## Formation energy, density and lattice parameter a for crystals of space group P3m1 that contain tellurium, as calculated

For 11 crystals of space group P3m1 that contain tellurium, the table gives the formation energy, density and lattice parameter a. These are calculated values, obtained with SevenNet-l3i5+D3(BJ) in SevenNet.

```
crystal    formation energy (eV/atom)  density (g/cm³)  a (Å)
In4TeSeS2                      -0.474              5.1  4.017
Zn3In2Te6                      -0.297              5.8  4.308
Ga4Te2SeS                      -0.426              4.9  3.914
Zn3PbTe4                       -0.315              6.0  4.332
Ga3InTe4                       -0.291              5.6  4.138
In4Te2SeS                      -0.387              5.4  4.127
In4TeSe2S                      -0.448              5.3  4.045
MgZn3Te4                       -0.488              5.1  4.355
Al4TeSe2S                      -0.591              3.4  3.759
Zn3CdTe4                       -0.371              5.7  4.366
Al4Te2SeS                      -0.479              3.5  3.862
```

As a rule of thumb, a larger lattice parameter a goes with a higher density in this table, with some exceptions. MgZn3Te4 and Ga3InTe4 go against this. Although MgZn3Te4 has the larger lattice parameter a of the two (4.355 Å and 4.138 Å), its density of 5.1 g/cm³ is lower than the 5.6 g/cm³ of Ga3InTe4. The series Al4Te2SeS 3.862 Å, Ga4Te2SeS 3.914 Å, In4Te2SeS 4.127 Å differs in one element only, taken from successive rows of one group. The lattice parameter a rises at every step. Splitting the table in two, we find a mean lattice parameter a of 4.340 Å for the 4 crystals that contain zinc and of 3.980 Å for the rest. The lattice parameter a is largest for Zn3CdTe4, at 4.366 Å, and smallest for Al4TeSe2S, at 3.759 Å.